We use FLEUR with PBE to calculate the minimum direct gap and effective electron mass of 11 crystals of four elements. The table shows the results. The calculations use crystal structures that we relax beforehand with PBEsol. The formula of each crystal fixes its mean atomic mass, so this column is not a result of the calculations.

\begin{tabular}{lrrrr}
\hline
crystal & structure & mean atomic mass (u) & minimum direct gap (eV) & electron mass (mₑ) \\
\hline
NaBiTeSe & R3m & 109.64 & 1.4 & 0.15 \\
Y2ScGaN4 & P2/m & 43.56 & 0.5 & 0.22 \\
Mg2ZnCdSe4 & R-3m & 67.79 & 0.7 & 0.22 \\
YGa2InO6 & P-3m1 & 43.92 & 2.3 & 0.30 \\
YSc2Al2N5 & R-3m & 30.28 & 1.4 & 0.31 \\
Na2ScInO4 & P-3m1 & 33.72 & 1.3 & 0.32 \\
Y2ScInN4 & R3m & 49.20 & 1.5 & 0.38 \\
ScInAg2O4 & P-3m1 & 54.94 & 1.6 & 0.38 \\
Y2ScAlO6 & P4/mmm & 34.57 & 2.6 & 0.49 \\
YNbGe2O8 & I-4 & 37.92 & 3.0 & 1.76 \\
KLaHf2O6 & Fm-3m & 63.10 & 2.8 & 3.31 \\
\hline
\end{tabular}

Of all the crystals here, KLaHf2O6 shows the largest effective electron mass, at 3.31 mₑ, while NaBiTeSe shows the smallest effective electron mass, at 0.15 mₑ. The effective electron mass and the minimum direct gap mostly rise together: a larger effective electron mass usually comes with a larger minimum direct gap. The trend breaks for Na2ScInO4 and YGa2InO6. Although the effective electron mass of Na2ScInO4 is larger (0.32 mₑ, compared with 0.30 mₑ for YGa2InO6), the minimum direct gap of Na2ScInO4 is smaller (1.3 eV, compared with 2.3 eV). These calculations cannot tell whether every crystal here can actually be made. Some exist only on paper.